Calculated with PBE in GPAW 26.7.0, the net spin moment per atom and work function of 16 films that contain iron are listed here. Structures come from an earlier relaxation with PBEsol.

```
crystal	crystal structure	film	net moment per atom (μB)	work function (eV)
FeCo(11-20)	R-3m	6.2 Å	2.174	3.5
FeCo3(110)	Pmmm	6.0 Å	1.898	3.8
FeCoB(110)	Fmmm	5.3 Å	1.035	4.1
NbZn2Fe(110)	P4/mmm	3.9 Å	0.571	4.1
MnGaFeBi(100)	Pmn2_1	8.2 Å	1.307	4.2
FeCo2Pt(001)	–	9 Å, Fe at the surface	1.699	4.2
Mn3FeAs2(100)	–	7 Å, Fe at the surface	1.672	4.3
LaFe2BiP(101)	–	7 Å, Bi at the surface	0.689	4.3
AlFeCo2(110)	Heusler	4.0 Å	1.195	4.3
FePd(11-20)	R-3m	6.7 Å	1.647	4.4
Fe3Co5Mo2(110)	–	10 Å, Mo at the surface	1.475	4.5
MnFe2Co(110)	P4/mmm	3.9 Å	2.475	4.5
Al2Fe3Co5(110)	–	10 Å, Al at the surface	1.408	4.6
FeB(001)	Pnma	4.0 Å	0.979	4.8
Fe3Ni5Ru2(110)	–	9 Å, Ru at the surface	1.327	4.8
FeRu(111)	–	8 Å, Ru at the surface	0.581	5.1
```

Of all entries, FeRu(111) has the largest work function (5.1 eV) and FeCo(11-20) the smallest (3.5 eV). No clear link between work function and net spin moment per atom appears here.